### Computed band gap and density in crystals of space group Amm2 that contain bromine

The following table gives the band gap and density of 8 crystals of space group Amm2 that contain bromine. Every value in it was calculated with rev-vdW-DF2 in VASP.

```
crystal,band gap (eV),density (g/cm³)
Co2BrCl5,0.77,3.6
InAuBrCl,0.00,7.1
Cr3CoS4Br4,0.00,4.3
Sn2AsBr,0.00,5.9
MoSiBr4N2,1.53,3.2
Ru2Br3Cl3,0.00,4.7
Co2Br5Cl,0.68,4.7
KInBrCl,1.62,3.6
```

As a rough rule, the higher the density, the smaller the band gap, with some exceptions. Not every pair fits. For Co2Br5Cl and Cr3CoS4Br4 the density is 4.7 g/cm³ and 4.3 g/cm³, the band gap 0.68 eV and 0.00 eV, so Co2Br5Cl has the larger band gap in spite of its higher density. Keep in mind that some of these crystals exist only on paper, and calculations like these do not show which of them can be made.